For this exercise I calculated the maximum atomic spin moments of 8 crystals that contain rhodium with PBEsol, running CP2K, and collected the results in the table below. For the structures themselves I relied on a prior relaxation with r2SCAN. The formula alone fixes the mean atomic mass, so this column does not depend on the calculations.

```
crystal     structure  mean atomic mass (u)  max. spin moment of an atom (μB)
Ca4RhIrO8        C2/m                 41.67                               0.0
Al4CoPtRh2     P4/mmm                 70.97                               0.6
Ca2PtRhO6        C2/m                 47.41                               0.5
Ca2RhO4          Cmce                 35.29                               0.4
Al6CoPtRh4     P4/mmm                 68.96                               0.4
Al4CoPtRh2       Cmmm                 70.97                               0.9
MnRhAs          P-62m                 77.59                               3.9
CaRhO3           Cmcm                 38.20                               0.0
```

On the whole, mean atomic mass rises with maximum atomic spin moment in this table, though not in every case. Among the exceptions I count Ca2RhO4 and Ca4RhIrO8. Here the crystal with the larger maximum atomic spin moment, Ca2RhO4 (0.4 μB against 0.0 μB), has the lower mean atomic mass (35.29 u against 41.67 u). Among the 4 crystals that contain calcium, the maximum atomic spin moment averages 0.2 μB. The remaining crystals average 1.4 μB.